**Comparing band gap, shortest interatomic distance and volume per atom in crystals that contain zirconium**

We calculated the band gap, shortest interatomic distance and volume per atom of 9 crystals that contain zirconium with r2SCAN, using the unnamed plane-wave code. The results are shown in the table below.

| crystal | structure | band gap (eV) | shortest distance (Å) | volume per atom (Å³) |
|---|---|---|---|---|
| ZrS2 | fluorite | 0.13 | 2.71 | 20.4 |
| Zr3Si2 | P4/mbm | 0.00 | 2.45 | 18.7 |
| ZrSi2 | Cmcm | 0.00 | 2.39 | 16.8 |
| PbZrO3 | Amm2 | 3.12 | 2.02 | 14.7 |
| ZrN | rock salt | 0.00 | 2.29 | 12.1 |
| ZrO2 | P2_1/c | 4.16 | 2.05 | 11.8 |
| ZrO2 | P4_2/nmc | 4.60 | 2.07 | 11.3 |
| ZrO2 | fluorite | 3.89 | 2.20 | 11.0 |
| ZrSiO4 | I4_1/amd | 5.25 | 1.62 | 10.9 |

The 5 crystals that contain oxygen have a mean band gap of 4.20 eV, while the rest have a mean of 0.03 eV. As a rule, crystals with a larger volume per atom have a smaller band gap, though the rule does not hold in every case. ZrS2 does not follow this pattern. Its volume per atom of 20.4 Å³ is larger than the 16.8 Å³ of ZrSi2, yet its band gap, 0.13 eV, is larger than that of ZrSi2 (0.00 eV).